### Worked example: density, maximum zone-centre phonon frequency without LO shift and minimum optical phonon frequency of crystals that contain phosphorus

The table below lists the density, maximum zone-centre phonon frequency without LO shift and minimum optical phonon frequency of 7 crystals that contain phosphorus, all calculated with PET-OMat-S+D3(BJ) in UPET.

<table>
<tr><th>crystal</th><th>density (g/cm³)</th><th>max. phonon at Γ, no LO shift (cm⁻¹)</th><th>min. optical phonon at Γ (cm⁻¹)</th></tr>
<tr><td>AlB2SbP2 (P3m1)</td><td>3.90</td><td>722</td><td>93.1</td></tr>
<tr><td>AlIn2As2P (I-4m2)</td><td>4.75</td><td>356</td><td>55.9</td></tr>
<tr><td>GaInP2 (R3m)</td><td>4.48</td><td>354</td><td>53.3</td></tr>
<tr><td>Al2Ga2InP5 (R3m)</td><td>3.62</td><td>469</td><td>45.8</td></tr>
<tr><td>CsInP2S6 (Imm2)</td><td>3.14</td><td>626</td><td>24.2</td></tr>
<tr><td>In4BSb2P3 (Cm)</td><td>5.34</td><td>647</td><td>-96.9</td></tr>
<tr><td>BaNb2P2O11 (R-3m)</td><td>3.88</td><td>1136</td><td>-102.0</td></tr>
</table>

No crystal in the table exceeds In4BSb2P3 in density (5.34 g/cm³), and none falls below CsInP2S6 (3.14 g/cm³). Knowing the density of a crystal here tells us little about its maximum zone-centre phonon frequency without LO shift. Compare AlB2SbP2 and BaNb2P2O11. The density hardly differs (3.90 g/cm³ against 3.88 g/cm³), while the maximum zone-centre phonon frequency without LO shift differs clearly (722 cm⁻¹ against 1136 cm⁻¹).

In the table of phonon frequencies, a negative value stands for an imaginary frequency. Whenever one appears, the structure is not stable in this form.